# Calculated elastic constant C13 and mean nearest-neighbour distance across crystals of space group R3m

Listed below are 12 crystals of space group R3m, each with its elastic constant C13 and mean nearest-neighbour distance as calculated with MACE-MPA-0 in MACE 0.3.16.

\begin{tabular}{lrr}
\hline
crystal & C13 (GPa) & mean nearest-neighbour distance (Å) \\
\hline
GdTlTeSe & 19.61 & 3.106 \\
CdSnTeS & 21.06 & 2.893 \\
GePb9 & 23.91 & 2.940 \\
Ga2In3Sb4As & 24.72 & 2.718 \\
ZnBe3Te2S2 & 34.36 & 2.306 \\
KNbO3 & 44.93 & 2.088 \\
Al4SbAs2N & 64.43 & 2.287 \\
B5As2P3 & 85.19 & 1.989 \\
ZrSiC2 & 93.35 & 1.980 \\
AlInCdO4 & 107.82 & 2.017 \\
AlInO3 & 116.67 & 1.954 \\
TiCrC & 128.49 & 2.012 \\
\hline
\end{tabular}

A larger mean nearest-neighbour distance is, for the most part, accompanied by a lower elastic constant C13. One exception is AlInCdO4: its mean nearest-neighbour distance is larger than that of B5As2P3 (2.017 Å against 1.989 Å), yet its elastic constant C13, 107.82 GPa, is higher than that of B5As2P3, 85.19 GPa.

Whether every one of these crystals can be made is not something these calculations reveal, and some exist only on paper.